# Computed mean nearest-neighbour distance and band gap across crystals of space group R-3

For this table we calculated the mean nearest-neighbour distance and band gap of 13 crystals of space group R-3, using PBEsol as implemented in CP2K 2026.2.

| crystal | mean nearest-neighbour distance (Å) | band gap (eV) |
|---|---|---|
| La3Pt2 | 2.9958 | 0.000 |
| La3Co2 | 2.6965 | 0.000 |
| Li2NbBiS6 | 2.4584 | 0.000 |
| Li2MoGeS6 | 2.3876 | 0.000 |
| La2ZrPbO6 | 2.1974 | 2.385 |
| ScInO3 | 2.0702 | 2.794 |
| KTaO3 | 2.0674 | 4.645 |
| Na2TaNbO6 | 2.0652 | 2.208 |
| Sc2O3 | 2.0537 | 4.127 |
| ScInF6 | 2.0233 | 5.633 |
| MgTiO3 | 1.9094 | 3.611 |
| Al2O3 | 1.8592 | 5.553 |
| CaMgC2O6 | 1.4866 | 5.077 |

At the upper end of the mean nearest-neighbour distance range is La3Pt2, with 2.9958 Å. At the lower end is CaMgC2O6, with 1.4866 Å. There is a general trend in the table for the mean nearest-neighbour distance to be smaller where the band gap is larger. The trend does not hold for ScInO3 and Na2TaNbO6. ScInO3 has a larger band gap than Na2TaNbO6 (2.794 eV and 2.208 eV). Its mean nearest-neighbour distance of 2.0702 Å is still larger than the 2.0652 Å of Na2TaNbO6.